Results for films that contain indium: surface energy and mean nearest-neighbour distance

Below are 14 films that contain indium with their surface energy and mean nearest-neighbour distance. All values were calculated with MACE-MPA-0 in MACE.

| crystal | crystal structure | film | surface energy (J/m²) | mean nearest-neighbour distance (Å) |
|---|---|---|---|---|
| Sc4GaIn(11-20) | P-6m2 | 9.9 Å | 1.10 | 2.9272 |
| InAg2(11-20) | R-3m | 7.8 Å | 0.51 | 2.8513 |
| In2SbAs(11-20) | R-3m | 6.2 Å | 0.39 | 2.8316 |
| In2Pd(010) | I4/mmm | 3.7 Å | 0.59 | 2.7993 |
| GaIn2Sb3(100) | I-4m2 | 4.6 Å | 0.34 | 2.7506 |
| GaInSbAs(11-20) | P3m1 | 6.5 Å | 0.40 | 2.5484 |
| InSb2P3(11-20) | P-6m2 | 7.0 Å | 0.05 | 2.5138 |
| Hf2InC(10-10) | P6_3/mmc | 14.4 Å | 2.10 | 2.4542 |
| Al2InAsP2(11-20) | P3m1 | 8.0 Å | 0.62 | 2.3898 |
| Al2InP3(11-20) | P3m1 | 4.0 Å | 0.61 | 2.3464 |
| InN(001) | rock salt | 9.4 Å | 0.74 | 2.3391 |
| LiInO2(100) | I4_1/amd | 8.7 Å | 0.70 | 2.1607 |
| InBP2(11-20) | P3m1 | 7.2 Å | 0.01 | 2.0885 |
| InCuO2(11-20) | P3m1 | 3.5 Å | 0.44 | 1.9696 |

The surface energy ranges from 0.01 J/m² for InBP2(11-20) up to 2.10 J/m² for Hf2InC(10-10). There is no obvious link between the mean nearest-neighbour distance and the surface energy here. The mean surface energy is 0.30 J/m² for the 4 crystals that contain antimony and 0.74 J/m² for all the others.